For 7 elemental crystals, the bulk modulus, mean nearest-neighbour distance and shear modulus listed here were calculated with optB86b-vdW, using VASP.

| crystal | structure | bulk modulus (GPa) | mean nearest-neighbour distance (Å) | shear modulus (GPa) |
|---|---|---|---|---|
| C | diamond | 435.91 | 1.546 | 514.9 |
| Os | hcp | 420.58 | 2.686 | 265.5 |
| Ru | fcc | 327.74 | 2.680 | 189.3 |
| Si | diamond | 91.09 | 2.362 | 62.0 |
| Ge | diamond | 60.84 | 2.496 | 41.7 |
| Au | fcc | 158.94 | 2.914 | 21.6 |
| Na | bcc | 7.63 | 3.619 | 2.7 |

- Of the crystals listed, Na has the largest mean nearest-neighbour distance, 3.619 Å, and C the smallest, 1.546 Å.
- In general, a higher shear modulus goes with a smaller mean nearest-neighbour distance, though not in every case.
- One exception is Os: its shear modulus is higher than that of Si (265.5 GPa against 62.0 GPa), yet its mean nearest-neighbour distance, 2.686 Å, is larger than that of Si, 2.362 Å.